### Minimum optical phonon frequency, maximum zone-centre phonon frequency without LO shift, volume per atom and density of crystals that contain indium

Below are minimum optical phonon frequency, maximum zone-centre phonon frequency without LO shift, volume per atom and density of 13 crystals that contain indium. All values were calculated with SevenNet-l3i5 in SevenNet.

| crystal | structure | min. optical phonon at Γ (cm⁻¹) | max. phonon at Γ, no LO shift (cm⁻¹) | volume per atom (Å³) | density (g/cm³) |
|---|---|---|---|---|---|
| In8CdPd | C222 | 23.30 | 141 | 26.019 | 7.3 |
| In2SnTe | I-42d | 24.00 | 181 | 38.643 | 5.1 |
| Ga2In3Sb5 | C2 | 43.95 | 181 | 33.706 | 5.4 |
| InNiSb2 | P-4m2 | 30.13 | 223 | 28.212 | 6.1 |
| Li2InCd | Heusler | 61.78 | 279 | 18.823 | 5.3 |
| In3AsP2 | I-4m2 | 62.35 | 322 | 27.460 | 4.9 |
| Al3InP4 | P-43m | 100.80 | 392 | 22.149 | 3.0 |
| Li2LuInO4 | I-4m2 | 78.18 | 502 | 11.597 | 6.6 |
| MgZnIn4O8 | F-43m | 77.78 | 559 | 13.284 | 6.0 |
| Sc3In5N8 | P-4 | 88.78 | 589 | 15.497 | 5.5 |
| YAlIn2O6 | R3 | 133.74 | 626 | 12.205 | 6.0 |
| MgInHC | P4/mmm | -423.87 | 708 | 12.756 | 5.0 |
| AlGa4InN6 | P3m1 | 63.59 | 755 | 12.225 | 5.7 |

Of all crystals here, In2SnTe has the largest volume per atom and Li2LuInO4 the smallest. Crystals with a larger volume per atom mostly have a lower maximum zone-centre phonon frequency without LO shift.

Compare MgInHC and Li2LuInO4: the volume per atom is larger for MgInHC (12.756 Å³, against 11.597 Å³), but the maximum zone-centre phonon frequency without LO shift is higher (708 cm⁻¹, against 502 cm⁻¹). InNiSb2 is also an exception. Its volume per atom is larger than that of In8CdPd (28.212 Å³ against 26.019 Å³), yet its maximum zone-centre phonon frequency without LO shift is higher (223 cm⁻¹ against 141 cm⁻¹). The 3 crystals that contain oxygen have a mean volume per atom of 12.362 Å³, the others one of 23.549 Å³. Where the table shows a negative frequency, the mode is imaginary. The structure in this form is then not stable.